For this exercise we took 13 crystals of four elements and calculated their mean nearest-neighbour distance, formation energy and density with r2SCAN, using VASP. The results are in the table. The mean atomic mass depended only on the formula, so it was not part of the calculated results.

```
crystal      structure  mean nearest-neighbour distance (Å)  formation energy (eV/atom)  mean atomic mass (u)  density (g/cm³)
Ba2NbBiO6         Amm2                                2.145                     -2.6501                 67.25            6.597
K3ScCl4F2       I4/mmm                                2.454                     -2.6119                 34.20            1.564
Ba2SrSeO6        Fm-3m                                2.103                     -2.3635                 53.72            6.048
Mg2ZnCdO4         P3m1                                1.991                     -2.1358                 36.30            4.671
La2GePbO6       P4/mmm                                2.161                     -2.0994                 65.36            7.537
CsRbPdCl6        F-43m                                2.612                     -1.4281                 59.72            3.442
Mg4TeSeS2         P3m1                                2.517                     -1.4200                 45.99            2.939
Pt6SiGeSn          P-6                                2.515                     -0.4477                154.43           16.133
ZnCu2GeTe4         I-4                                2.579                     -0.2384                 96.94            5.921
TiTaNb2Ni8         R3m                                2.474                     -0.2164                 73.68            9.728
Hg6Te3Se2S        P3m1                                2.708                     -0.1852                148.03            7.691
Al3In3Sb2N4       P3m1                                2.228                     -0.1610                 60.41            5.514
Al2In2Sb3N        Cmm2                                2.320                     -0.1314                 82.86            5.292
```

The density and the mean atomic mass tended to move together. Crystals whose density was higher mostly had a mean atomic mass that was higher. The trend did not hold for every pair. Ba2SrSeO6 had the higher density (6.048 g/cm³ against 5.292 g/cm³), yet its mean atomic mass (53.72 u) was lower than that of Al2In2Sb3N (82.86 u). We found that Al2In2Sb3N had both the heavier atoms and the lower density. The extra room its atoms took up accounted for this: the volume per atom was 26.002 Å³, compared with 14.750 Å³ for Ba2SrSeO6. Dividing mean atomic mass by volume per atom gives density, so the volume difference decided the result. A second case that broke the pattern involved La2GePbO6 and ZnCu2GeTe4. For La2GePbO6 we obtained a density of 7.537 g/cm³ and a mean atomic mass of 65.36 u, and for ZnCu2GeTe4 a density of 5.921 g/cm³ and a mean atomic mass of 96.94 u. So La2GePbO6 had the higher density, but its mean atomic mass was lower. Density is the mean atomic mass divided by the volume per atom. For ZnCu2GeTe4, the volume per atom was 27.184 Å³, and for La2GePbO6 it was 14.401 Å³. That was enough to make ZnCu2GeTe4 the less dense of the two, even though its atoms were heavier. Of all the crystals, Pt6SiGeSn had the highest density (16.133 g/cm³), while K3ScCl4F2 had the lowest (1.564 g/cm³). Among the crystals, 3 contain germanium. Their mean density was 9.864 g/cm³, while the others had a mean density of 5.349 g/cm³.